## Computed minimum direct gap and effective electron mass of crystals that contain germanium

The values in the table were obtained from vdW-DF2 calculations in SIESTA 5.4.2 and cover the minimum direct gap and effective electron mass of 8 crystals that contain germanium. Before these calculations, the structures were relaxed with PBEsol. The column for mean atomic mass was filled in from the formulas, not from the calculations.

| crystal | mean atomic mass (u) | minimum direct gap (eV) | electron mass (mₑ) |
|---|---|---|---|
| Si2GeO6 (C2) | 25 | 4.8 | 0.6 |
| Si3Ge3N8 (R3) | 30 | 3.2 | 0.4 |
| HfSiGe2O8 (C2/m) | 40 | 2.2 | 0.3 |
| Ge3Sn3N8 (R3) | 49 | 0.8 | 0.2 |
| SiGe (Imm2) | 50 | 0.7 | 0.3 |
| HfGeO4 (Pmn2_1) | 53 | 3.8 | 0.7 |
| Rb4GeS4 (P-43m) | 60 | 2.1 | 0.4 |
| Hf3Ge3N8 (R3) | 62 | 1.4 | 0.3 |

The minimum direct gap and the effective electron mass mostly rose together: crystals with a larger minimum direct gap generally showed a larger effective electron mass. Comparing Si2GeO6 with HfGeO4 went against the tendency: the minimum direct gap of Si2GeO6 was larger (4.8 eV against 3.8 eV), yet its effective electron mass was smaller (0.6 mₑ against 0.7 mₑ). In this set, the minimum direct gap was largest for Si2GeO6, with 4.8 eV, and smallest for SiGe, with 0.7 eV. A mean minimum direct gap of 3.6 eV was found for the 3 crystals that contain oxygen, and one of 1.6 eV for all others.